## Calculated band gap, Young's modulus and bulk modulus of crystals of four elements

The following table gives the band gap, Young's modulus and bulk modulus of 14 crystals of four elements. Every value in it was calculated with PBE in the unnamed code.

```
crystal      structure  band gap (eV)  Young's modulus (GPa)  bulk modulus (GPa)
Na2CuAgI4        P-42m            1.8                   10.1                  18
Na6CuAuO4         Cmmm            1.5                   41.0                  39
Zn3CdTe2S2        Cmm2            0.7                   58.2                  50
Cd4Te2SeS         P2/m            0.0                   59.9                  55
Ga3InSb2As2       Fmm2            0.0                   73.5                  49
Al2GaSb2As        Imm2            0.4                   79.1                  52
Li4Zn4As3P       P-43m            0.8                  102.4                  56
KScNb2O6        P4/mmm            0.0                  131.1                 180
AlGa3In4O12         R3            1.7                  189.6                 160
Nb2NiWMo4       P4/nmm            0.0                  226.2                 227
Ti2CoNiSi2      P2_1/m            0.0                  255.9                 178
Ti3Co2NiSi3       Amm2            0.0                  257.6                 182
ZrHfCN            P3m1            0.0                  353.3                 233
HfTiMo2C4         C2/m            0.0                  460.5                 282
```

At one end of the range in Young's modulus stands HfTiMo2C4 with 460.5 GPa, at the other Na2CuAgI4 with 10.1 GPa. As a rough rule, the higher the Young's modulus, the higher the bulk modulus, with some exceptions.

Compare Ga3InSb2As2 and Zn3CdTe2S2. The Young's modulus is 73.5 GPa for Ga3InSb2As2 and 58.2 GPa for Zn3CdTe2S2, the bulk modulus 49 GPa and 50 GPa. Here the crystal with the higher Young's modulus has the lower bulk modulus, contrary to the trend. Of the crystals in the table, 3 contain titanium. Their mean Young's modulus is 324.7 GPa, against 120.4 GPa for the remaining ones. As a rule, the band gaps I get from PBE are smaller than those measured.